The table below lists the substitution energy, distance to the site's neighbours and change in volume per atom of 9 point defects in crystals that contain sulfur, all calculated with r2SCAN in the unnamed code.

```
crystal     crystal structure                      defect  substitution energy (eV)  mean distance to neighbours (Å)  change in volume (%)
CoCu2SnS4               I-42m  Sb-doped, cell of 32 atoms                     2.598                             2.65                   4.2
Y2CS                     R-3m  Si-doped, cell of 28 atoms                     0.816                             2.74                   3.4
CuSbS2                   Pnma   W-doped, cell of 32 atoms                     2.517                             2.39                  −0.3
CdHg2Se2S              Cmc2_1  Te-doped, cell of 36 atoms                     0.456                             2.79                   1.9
ScIn3S6                    R3  Sb-doped, cell of 30 atoms                     2.871                             2.89                   2.8
MgZn2S3                   R3m  Al-doped, cell of 48 atoms                     1.272                             2.30                   0.6
MgZn3Hg2S6                 Cm  Cu-doped, cell of 24 atoms                     1.885                             2.29                  −0.9
Cu2ZnSnS4                 I-4  Rh-doped, cell of 32 atoms                     1.165                             2.29                  −2.1
ScS                 rock salt   Y-doped, cell of 54 atoms                    −0.119                             2.69                   0.8
```

Of all the crystals listed, Sb-doped ScIn3S6 has the highest substitution energy (2.871 eV) and Y-doped ScS the lowest (−0.119 eV). No consistent trend links the change in volume per atom to the substitution energy in these data. Averaged over the 3 crystals that contain copper, the substitution energy is 2.093 eV, whereas the remaining crystals average 1.197 eV.

The defect energies refer to neutral defects, with atoms exchanged with the pure elements.